Calculations with LDA in SIESTA give the maximum atomic spin moment and density of states near the Fermi level listed below for 6 sheets that contain vanadium. Before these calculations, the structures were relaxed with PBE+D3(BJ).

| crystal | form | max. spin moment of an atom (μB) | DOS within 0.2 eV of the Fermi level (states/eV per atom) |
|---|---|---|---|
| Zr2HfVSe8 | 2 layers | 1.193 | 0.4 |
| Hf2VSe2S4 | 2 layers | 1.123 | 0.5 |
| ZrHfVSe6 | 2 layers | 1.879 | 0.6 |
| VSe2 | 2 layers | 0.007 | 0.8 |
| NbVS4 | single layer | 0.494 | 0.9 |
| VPBr | 3 layers | 0.291 | 1.0 |

The maximum atomic spin moment ranges from 0.007 μB for VSe2 to 1.879 μB for ZrHfVSe6. Crystals with a larger maximum atomic spin moment tend to have a lower density of states near the Fermi level. The tendency does not hold for every pair. For ZrHfVSe6, the maximum atomic spin moment is larger than for Zr2HfVSe8 (1.879 μB and 1.193 μB), but the density of states near the Fermi level is higher (0.6 states/eV per atom and 0.4 states/eV per atom). The mean maximum atomic spin moment is 1.398 μB for the 3 crystals that contain hafnium and 0.264 μB for the others.